Below are the bulk modulus and shear modulus of 12 crystals that contain carbon. These were computed, not measured. We used PET-OMat-S as run in UPET 0.3.1.

| crystal | structure | bulk modulus (GPa) | shear modulus (GPa) |
|---|---|---|---|
| HfNbSi2C4 | P3m1 | 172 | 62.47 |
| Hf2Ta3CN4 | Cm | 273 | 120.57 |
| SiC | Imm2 | 190 | 133.29 |
| Ta3Al4C6 | R-3m | 213 | 134.95 |
| VIn2CS | P-6m2 | 75 | 22.75 |
| TaNbC | P2_1/m | 221 | 99.52 |
| HfVWC3 | P-3m1 | 288 | 177.80 |
| SrScC4 | C2/m | 80 | 33.98 |
| Ti2Fe4SnC | R-3m | 147 | 55.19 |
| Ta2NbCN2 | Pm | 284 | 161.35 |
| HfTiCN | P4/mmm | 243 | 174.41 |
| Zr4CN3 | Pm-3m | 236 | 149.14 |

The bulk modulus was highest for HfVWC3 (288 GPa) and lowest for VIn2CS (75 GPa). Shear modulus and bulk modulus tended to rise together. A higher shear modulus usually came with a higher bulk modulus. Compare SiC with TaNbC. The shear modulus of SiC was 133.29 GPa, that of TaNbC was 99.52 GPa. The bulk modulus came to 190 GPa and 221 GPa. So the bulk modulus of SiC was lower, against the tendency. Ta3Al4C6 and Hf2Ta3CN4 also broke the trend. The shear modulus of Ta3Al4C6 was 134.95 GPa, and that of Hf2Ta3CN4 was 120.57 GPa. So Ta3Al4C6 had the higher shear modulus. Even so, its bulk modulus of 213 GPa was lower than the 273 GPa of Hf2Ta3CN4. The mean bulk modulus was 259 GPa for the 4 crystals that contain nitrogen. It was 173 GPa for all other crystals.